**Band gap and effective hole mass of crystals of space group R3m that contain sulfur**

This table covers 8 crystals of space group R3m that contain sulfur. For each, the band gap and effective hole mass were computed with PBEsol. VASP was used.

| crystal | band gap (eV) | hole mass (mₑ) |
|---|---|---|
| In4CdP4S | 0.460 | 0.1 |
| ScAgSeS | 0.964 | 0.3 |
| Mg3Zn4HgS8 | 1.753 | 0.5 |
| MgZn4Se4S | 1.375 | 0.3 |
| Mg5Te4S | 1.792 | 0.5 |
| GePbTeS | 0.414 | 0.1 |
| Zn3Cd2Se4S | 0.748 | 0.3 |
| Mg5Zn3Se7S | 1.580 | 0.4 |

The band gap ranges from 0.414 eV for GePbTeS to 1.792 eV for Mg5Te4S. The band gap and the effective hole mass tend to rise together. A larger band gap is mostly found with a larger effective hole mass. A mean band gap of 1.625 eV is obtained for the 4 crystals that contain magnesium. The remaining crystals give 0.646 eV.